The table below lists the maximum zone-centre phonon frequency without LO shift, volume per atom and density of states near the Fermi level of 13 crystals that contain rhodium, calculated with PBEsol in CP2K. The mean atomic mass is determined by the formula of each crystal and is therefore independent of the calculations.

| crystal | structure | max. phonon at Γ, no LO shift (cm⁻¹) | volume per atom (Å³) | DOS within 0.2 eV of the Fermi level (states/eV per atom) | mean atomic mass (u) |
|---|---|---|---|---|---|
| RhSn2 | fluorite | 147.4 | 22.4 | 0.5 | 113.44 |
| RhBi | NiAs type | 186.2 | 21.8 | 0.7 | 155.94 |
| BaRh2P2 | I4/mmm | 383.4 | 19.6 | 0.6 | 81.02 |
| SrRh2P2 | I4/mmm | 382.0 | 18.1 | 0.5 | 71.08 |
| CaRh2P2 | I4/mmm | 433.1 | 15.5 | 0.5 | 61.57 |
| NbRhIr2 | P4/mmm | 206.2 | 14.5 | 0.4 | 145.06 |
| NbRh3 | Cu3Au type | 220.5 | 14.4 | 0.5 | 100.41 |
| LiAl2Rh | Heusler | 442.0 | 13.6 | 0.4 | 40.95 |
| RhRu3 | P-6m2 | 273.0 | 13.6 | 0.8 | 101.53 |
| Al2RhRu | P4/mmm | 387.9 | 13.3 | 0.4 | 64.49 |
| NbCo2Rh | P4/mmm | 252.4 | 12.5 | 0.9 | 78.42 |
| TaCo2Rh | P4/mmm | 261.8 | 12.5 | 0.8 | 100.43 |
| Al4Ni3Rh | P4/mmm | 404.6 | 12.2 | 0.5 | 48.36 |

- Among the crystals in the table, LiAl2Rh has the highest maximum zone-centre phonon frequency without LO shift, at 442.0 cm⁻¹, and RhSn2 has the lowest maximum zone-centre phonon frequency without LO shift, at 147.4 cm⁻¹.
- Crystals with a higher mean atomic mass tend to have a lower maximum zone-centre phonon frequency without LO shift, although the trend is not without exceptions.
- RhRu3 and NbRh3 go against this tendency. RhRu3 has the higher mean atomic mass of the two (101.53 u against 100.41 u). Yet its maximum zone-centre phonon frequency without LO shift is higher: 273.0 cm⁻¹ against 220.5 cm⁻¹.
- The mean maximum zone-centre phonon frequency without LO shift is 411.5 cm⁻¹ for the 3 entries that contain aluminium and 274.6 cm⁻¹ for all other entries.
- Along the series CaRh2P2 433.1 cm⁻¹, SrRh2P2 382.0 cm⁻¹, BaRh2P2 383.4 cm⁻¹, in which one element moves down a group of the periodic table, the maximum zone-centre phonon frequency without LO shift does not change in one direction throughout.